We calculated the formation energy, density and volume per atom of 7 crystals of space group Pm-3m that contain tellurium with LDA, using Quantum ESPRESSO, and the results are given below. The mean atomic mass followed directly from the chemical formula.

| crystal | formation energy (eV/atom) | density (g/cm³) | mean atomic mass (u) | volume per atom (Å³) |
|---|---|---|---|---|
| Sr4TeS3 | −2.11 | 4.227 | 72 | 28.2 |
| La4P3Te | −1.54 | 5.818 | 97 | 27.7 |
| La4TeS3 | −2.05 | 6.163 | 97 | 26.2 |
| La4PTe3 | −1.56 | 6.585 | 121 | 30.6 |
| La4Te3S | −1.71 | 6.675 | 121 | 30.2 |
| La3PbTe4 | −1.27 | 7.277 | 142 | 32.4 |
| LaPb3Te4 | −0.64 | 8.049 | 159 | 32.8 |

Crystals with a larger volume per atom mostly had a higher mean atomic mass as well. A counterexample was Sr4TeS3 compared with La4TeS3. Its volume per atom of 28.2 Å³ exceeded the 26.2 Å³ of La4TeS3, but its mean atomic mass of 72 u was lower than the 97 u of La4TeS3. The mean volume per atom was 28.2 Å³ for the 3 crystals that contain sulfur, against 30.9 Å³ for the rest. At the top of the range in volume per atom stood LaPb3Te4 with 32.8 Å³, and at the bottom La4TeS3 with 26.2 Å³.